Here 9 crystals of space group P-43m are compared by their band gap, formation energy, mean nearest-neighbour distance and effective hole mass, each value calculated with r2SCAN as implemented in VASP 6.6.1.

```
crystal      band gap (eV)  formation energy (eV/atom)  mean nearest-neighbour distance (Å)  hole mass (mₑ)
Ti4CoIr3Sb4          1.133                       -0.88                                 2.59            0.58
Al4P3N               0.910                       -0.79                                 2.12            0.42
Ti4Co3IrSb4          0.900                       -0.73                                 2.56            0.66
Al4As3P              1.691                       -0.66                                 2.41            0.29
Be4Te3Se             2.365                       -0.56                                 2.35            0.30
Cu3AgCl4             0.786                       -0.55                                 2.36            1.04
Ga4As3P              1.249                       -0.47                                 2.41            0.15
B4As3P               1.363                       -0.19                                 2.02            0.24
SiSn3C4              1.939                        0.50                                 2.02            0.50
```

At the top of the range stands SiSn3C4, with a formation energy of 0.50 eV/atom. At the bottom stands Ti4CoIr3Sb4, with -0.88 eV/atom. Next, set mean nearest-neighbour distance against formation energy. On the whole, the crystals with a larger mean nearest-neighbour distance are those with a lower formation energy.

Ga4As3P runs against this trend. Its mean nearest-neighbour distance is larger than that of Al4P3N (2.41 Å against 2.12 Å), yet its formation energy is higher (-0.47 eV/atom against -0.79 eV/atom). Moving one element down its group yields B4As3P -0.19 eV/atom, Al4As3P -0.66 eV/atom, Ga4As3P -0.47 eV/atom, but the formation energy does not rise or fall consistently along it.